## Calculated minimum optical phonon frequency, elastic constant C33, elastic constant C12 and mean nearest-neighbour distance for crystals that contain aluminium

Below are the minimum optical phonon frequency, elastic constant C33, elastic constant C12 and mean nearest-neighbour distance of 14 crystals that contain aluminium, each calculated with PET-MAD-S 1.6 using UPET.

| crystal | structure | min. optical phonon at Γ (cm⁻¹) | C33 (GPa) | C12 (GPa) | mean nearest-neighbour distance (Å) |
|---|---|---|---|---|---|
| YSc2AlN4 | I4/mmm | -246 | 440.2 | 80.6 | 2.1410 |
| Cs2LiAlI6 | P4/mmm | -178 | 22.5 | 12.0 | 3.0340 |
| AlIn2Bi3 | P3m1 | 28 | 73.6 | 25.2 | 2.8330 |
| Al5InSb4As2 | P3m1 | 32 | 107.0 | 35.2 | 2.5827 |
| AlCd2AgSe4 | I-42m | 35 | 61.3 | 44.3 | 2.4947 |
| Al5Sb3P2 | R3m | 41 | 123.3 | 37.4 | 2.4965 |
| NaAlSeS | R3m | 62 | 53.2 | 25.7 | 2.3349 |
| Ti2TaAl10W3 | P4mm | 62 | 245.3 | 163.7 | 2.7094 |
| Al4InBN6 | P3m1 | 76 | 426.0 | 262.9 | 1.8280 |
| Al5As4P | I-4m2 | 76 | 106.5 | 24.9 | 2.4373 |
| NbAlPtRu | P4mm | 95 | 283.2 | 180.6 | 2.6232 |
| YSc2Al2N5 | R-3m | 104 | 460.1 | 123.5 | 2.1732 |
| YAl2InN4 | I-4 | 167 | 166.9 | 126.2 | 1.9853 |
| Al2S3 | R-3c | 171 | 191.0 | 73.8 | 2.3794 |

Where the elastic constant C33 is higher, the elastic constant C12 is usually higher too. Compare YSc2AlN4 with Ti2TaAl10W3: YSc2AlN4 has the higher elastic constant C33 (440.2 GPa versus 245.3 GPa), but an elastic constant C12 (80.6 GPa) that is lower than that of Ti2TaAl10W3 (163.7 GPa).

Likewise, YSc2Al2N5 and NbAlPtRu do not follow the pattern. The higher elastic constant C33 belongs to YSc2Al2N5 (460.1 GPa vs. 283.2 GPa for NbAlPtRu), while the elastic constant C12 of YSc2Al2N5, 123.5 GPa, is lower than that of NbAlPtRu, 180.6 GPa. Averaged over the 4 crystals that contain nitrogen, the elastic constant C12 is 148.3 GPa, against 62.3 GPa for the rest. The elastic constant C12 is highest for Al4InBN6 and lowest for Cs2LiAlI6, at 262.9 GPa and 12.0 GPa respectively. I report imaginary phonon frequencies with a minus sign. A structure that has one is not stable in the form shown.